The Fermi velocity and product of resistivity and mean free path listed here for 12 crystals of the CsCl type are calculated values (WC, FLEUR). The calculations use structures relaxed previously with PBEsol. The mean atomic mass is given by the formula rather than calculated.

| crystal | mean Fermi velocity (×10⁵ m/s) | mean atomic mass (u) | resistivity × mean free path (×10⁻¹⁶ Ω m²) |
|---|---|---|---|
| AlRu | 5.69 | 64 | 5.56 |
| MgAg | 12.86 | 66 | 9.13 |
| TiRu | 7.36 | 74 | 14.42 |
| YCu | 5.84 | 76 | 11.04 |
| LaMg | 3.74 | 82 | 14.45 |
| CuPd | 3.75 | 85 | 8.61 |
| GaRu | 4.80 | 85 | 5.69 |
| CdAg | 14.61 | 110 | 8.85 |
| BaCd | 6.33 | 125 | 15.14 |
| ZnAu | 15.24 | 131 | 8.15 |
| LaHg | 3.53 | 170 | 9.99 |
| LuAu | 7.19 | 186 | 11.49 |

Of all entries, BaCd reaches the largest product of resistivity and mean free path, 15.14 ×10⁻¹⁶ Ω m², while AlRu has the smallest product of resistivity and mean free path, 5.56 ×10⁻¹⁶ Ω m². Here the mean atomic mass gives no clear indication of the product of resistivity and mean free path.